### Survey of density of states near the Fermi level and maximum atomic spin moment across crystals of space group P4/mmm that contain platinum

The 11 crystals of space group P4/mmm that contain platinum considered here were each calculated with PBEsol, using Quantum ESPRESSO, and their density of states near the Fermi level and maximum atomic spin moment are collected in the table.

```json
[
  {"crystal": "AlNi6Pt", "DOS within 0.2 eV of the Fermi level (states/eV per atom)": 1.40, "max. spin moment of an atom (μB)": 0.4},
  {"crystal": "Ni6PdPt", "DOS within 0.2 eV of the Fermi level (states/eV per atom)": 1.55, "max. spin moment of an atom (μB)": 0.8},
  {"crystal": "Co6NiPt", "DOS within 0.2 eV of the Fermi level (states/eV per atom)": 1.09, "max. spin moment of an atom (μB)": 1.8},
  {"crystal": "Fe6NiPt", "DOS within 0.2 eV of the Fermi level (states/eV per atom)": 0.91, "max. spin moment of an atom (μB)": 2.7},
  {"crystal": "Fe6PdPt", "DOS within 0.2 eV of the Fermi level (states/eV per atom)": 1.03, "max. spin moment of an atom (μB)": 2.7},
  {"crystal": "FeNi6Pt", "DOS within 0.2 eV of the Fermi level (states/eV per atom)": 1.21, "max. spin moment of an atom (μB)": 2.8},
  {"crystal": "Fe3Ni4Pt", "DOS within 0.2 eV of the Fermi level (states/eV per atom)": 0.71, "max. spin moment of an atom (μB)": 2.9},
  {"crystal": "Fe2PdPt", "DOS within 0.2 eV of the Fermi level (states/eV per atom)": 0.62, "max. spin moment of an atom (μB)": 2.9},
  {"crystal": "Mn2Ni5Pt", "DOS within 0.2 eV of the Fermi level (states/eV per atom)": 1.02, "max. spin moment of an atom (μB)": 3.2},
  {"crystal": "FeAuPt2", "DOS within 0.2 eV of the Fermi level (states/eV per atom)": 0.96, "max. spin moment of an atom (μB)": 3.3},
  {"crystal": "MnFe2NiPt2", "DOS within 0.2 eV of the Fermi level (states/eV per atom)": 0.86, "max. spin moment of an atom (μB)": 3.5}
]
```

The data suggest an inverse tendency: where the maximum atomic spin moment is larger, the density of states near the Fermi level is usually lower. An exception is FeAuPt2. Its maximum atomic spin moment (3.3 μB) is larger than that of Fe3Ni4Pt (2.9 μB), yet its density of states near the Fermi level, 0.96 states/eV per atom, is higher than the 0.71 states/eV per atom of Fe3Ni4Pt. With a maximum atomic spin moment of 3.5 μB, MnFe2NiPt2 stands at the top of the set. AlNi6Pt stands at the bottom, with 0.4 μB. The mean maximum atomic spin moment is 3.0 μB for the 7 entries that contain iron and 1.6 μB for all other entries.